For 12 crystals that contain fluorine, the table gives the band gaps obtained from HSE06 calculations in VASP 6.6.1. Before these calculations, all structures were relaxed with PBE. The column of mean atomic mass needs no calculation, since it follows from the formula.

| crystal | mean atomic mass (u) | band gap (eV) |
|---|---|---|
| Rb2SnF6 (P-3m1) | 44.85 | 7.560 |
| LiMnF3 (P6_322) | 23.77 | 5.018 |
| Cs2GaTlF6 (Fm-3m) | 65.39 | 5.989 |
| Cs3TiF7 (P4/mbm) | 52.69 | 4.877 |
| Cs2Ga2Cl3F3 (R3m) | 56.86 | 4.168 |
| CsCdF3 (cubic perovskite) | 60.46 | 5.291 |
| Pb2ClOF (Cmme) | 96.97 | 3.627 |
| CsPbF3 (cubic perovskite) | 79.42 | 3.998 |
| PbClF (P6_3/mmc) | 87.22 | 4.554 |
| RbNaTiF6 (F-43m) | 30.03 | 6.953 |
| CaCdF4 (P4/mmm) | 38.08 | 6.165 |
| Li2SnF6 (P-31m) | 27.40 | 7.354 |

Where the mean atomic mass is higher, the band gap is usually smaller. Compare Rb2SnF6 and LiMnF3. Although the mean atomic mass of Rb2SnF6 is higher (44.85 u against 23.77 u), its band gap (7.560 eV) is larger than the 5.018 eV of LiMnF3. Averaged over the 3 crystals that contain lead, the band gap comes to 4.060 eV. For the others the mean is 5.931 eV.